Here we look at 7 point defects in crystals that contain carbon. For each one, the table gives the defect formation energy, outward shift of the neighbours and maximum shift of a host atom, calculated with PET-OMAD-S using UPET 0.3.1.

\begin{tabular}{lrrrrr}
\hline
crystal & crystal structure & defect & defect formation energy (eV) & mean outward shift of neighbours (Å) & max. shift of a host atom (Å) \\
\hline
Si4Ge2SnC3 & P3m1 & Si-on-Ge antisite (site 2 of 2), cell of 30 atoms & -0.22 & -0.031 & 0.032 \\
Nb2CN & R-3m & N vacancy, cell of 27 atoms & 1.59 & 0.016 & 0.052 \\
Ta2Nb2CN3 & P3m1 & N vacancy (site 1 of 3), cell of 31 atoms & 2.47 & -0.023 & 0.031 \\
CrMoCN & P-6m2 & Mo vacancy, cell of 31 atoms & 3.11 & 0.001 & 0.067 \\
Si5GeC6 & P3m1 & C vacancy (site 4 of 6), cell of 47 atoms & 3.28 & 0.073 & 0.084 \\
Nb6AlSiC4 & P-6m2 & Nb vacancy (site 1 of 3), cell of 47 atoms & 3.82 & -0.009 & 0.066 \\
SiC & P6\_3mc & Si vacancy (site 1 of 3), cell of 47 atoms & 6.96 & 0.202 & 0.253 \\
\hline
\end{tabular}

The maximum shift of a host atom runs from 0.031 Å for the N vacancy in Ta2Nb2CN3 up to 0.253 Å for the Si vacancy in SiC. Crystals with a larger maximum shift of a host atom mostly have a larger outward shift of the neighbours as well. Here is one case that does not fit: the maximum shift of a host atom is 0.032 Å for the Si-on-Ge antisite in Si4Ge2SnC3 and 0.031 Å for the N vacancy in Ta2Nb2CN3, while the outward shift of the neighbours is -0.031 Å for the Si-on-Ge antisite in Si4Ge2SnC3 and -0.023 Å for the N vacancy in Ta2Nb2CN3, so the Si-on-Ge antisite in Si4Ge2SnC3 has the smaller outward shift of the neighbours of the two.